The table below gives the elastic constant C12, elastic constant C44 and Young's modulus of 9 crystals of three elements, all calculated with PET-OMat-S in UPET.

```
crystal      structure  C12 (GPa)  C44 (GPa)  Young's modulus (GPa)
AlNi6Pt         P4/mmm     159.79        118                    218
Al3Co2Ir        P4/mmm     142.81        129                    275
ScAuP            P-62m     104.69         40                     63
ReBC            P6_3mc      98.68         96                    456
CdCu3S4           P3m1      62.69         10                     40
NbMnFe4          P-6m2      56.05         50                    156
YbNiSb    half-Heusler      48.14         56                    151
Co2PCl           P-4m2      40.46         31                     76
Ga2HgSe4           I-4      20.92         26                     46
```

On the whole, the elastic constant C44 is higher where the Young's modulus is higher. ReBC and AlNi6Pt go against this. The Young's modulus of ReBC is higher (456 GPa against 218 GPa), but its elastic constant C44 is lower (96 GPa against 118 GPa). The elastic constant C44 is highest for Al3Co2Ir (129 GPa) and lowest for CdCu3S4 (10 GPa).